Calculated ionisation energy and band gap for films that contain oxygen

Here we have 9 films that contain oxygen, and for each of them the ionisation energy and band gap as calculated with PBEsol+U. The calculations were run in SIESTA. The crystal structures were relaxed beforehand with PBEsol.

```
crystal	crystal structure	film	ionisation energy (eV)	band gap (eV)
AlInCu2O4(11-20)	P-3m1	6.1 Å	5.1	0.8
Cu2O(111)	Pn-3m	4.9 Å	5.6	1.1
AlCuO2(100)	Pna2_1	5.2 Å	5.1	1.3
TiSnO4(100)	Pmn2_1	6.2 Å	6.6	1.6
Li2MnO2(0001)	P-3m1	15.7 Å	2.4	1.9
MgTi2O5(001)	Cmcm	5.0 Å	5.7	3.2
ZrTiO4(010)	P2/c	10.2 Å	7.8	3.4
TiO2(010)	Pbca	4.6 Å	8.0	3.6
HfTiO4(100)	Pmn2_1	7.8 Å	7.3	4.2
```

The band gap and the ionisation energy tend to move together. A larger band gap usually comes with a higher ionisation energy, but not in every case. The tendency does not always hold. For Li2MnO2(0001) the band gap is 1.9 eV, for Cu2O(111) it is 1.1 eV. The ionisation energy of Li2MnO2(0001) is 2.4 eV, which is lower than the 5.6 eV of Cu2O(111). Of all the crystals listed, TiO2(010) has the highest ionisation energy (8.0 eV) and Li2MnO2(0001) the lowest (2.4 eV).